These are my PET-OMat-S results from UPET 0.3.1 for 15 lanthanum-doped crystals, listing the distance to the site's neighbours and change in volume per atom of each.

\begin{tabular}{lrrrr}
\hline
crystal & crystal structure & defect & mean distance to neighbours (Å) & change in volume (\%) \\
\hline
MgZnO2 & P3m1 & La-doped, −1\% biaxial strain in the (0001) plane, cell of 36 atoms & 2.271 & 2.9 \\
Ba2ZrSnO6 & P4/mmm & La-doped, cell of 40 atoms & 2.293 & 3.8 \\
ZrHf2SnO8 & Pmmm & La-doped, cell of 24 atoms & 2.331 & 4.8 \\
VO2 & P4\_2/mnm & La-doped, cell of 24 atoms & 2.348 & 13.7 \\
ZrO2 & rutile & La-doped, cell of 24 atoms & 2.354 & 4.5 \\
Sc2O3 & C2/m & La-doped, cell of 30 atoms & 2.394 & 4.3 \\
HfO2 & Pca2\_1 & La-doped, cell of 24 atoms & 2.430 & 5.6 \\
CeO2 & fluorite & La-doped, cell of 24 atoms & 2.473 & 2.1 \\
Sr5CdO6 & Pmmm & La-doped, cell of 24 atoms & 2.483 & 2.0 \\
BaH2 & Pnma & La-doped, cell of 24 atoms & 2.522 & -3.4 \\
YN & rock salt & La-doped, cell of 54 atoms & 2.531 & 1.0 \\
BaO & rock salt & La-doped, cell of 32 atoms & 2.538 & -1.6 \\
Sr2TiReO6 & Fm-3m & La-doped, cell of 40 atoms & 2.772 & 0.2 \\
CdPt3 & Cu3Au type & La-doped, cell of 32 atoms & 2.939 & 1.9 \\
ThTc2Si2 & I4/mmm & La-doped, +1.6\% biaxial strain in the (001) plane, cell of 25 atoms & 3.317 & 0.7 \\
\hline
\end{tabular}

La-doped ThTc2Si2 has the largest distance to the site's neighbours in the table at 3.317 Å, and La-doped MgZnO2 has the smallest distance to the site's neighbours at 2.271 Å. I see a tendency for a larger change in volume per atom to come with a smaller distance to the site's neighbours, with a few entries that don't follow it. I'd point to La-doped HfO2 and La-doped MgZnO2 as one exception. The change in volume per atom is 5.6 % for La-doped HfO2 and 2.9 % for La-doped MgZnO2, while the distance to the site's neighbours is 2.430 Å for La-doped HfO2 and 2.271 Å for La-doped MgZnO2, so the distance to the site's neighbours of La-doped HfO2 is larger despite its larger change in volume per atom.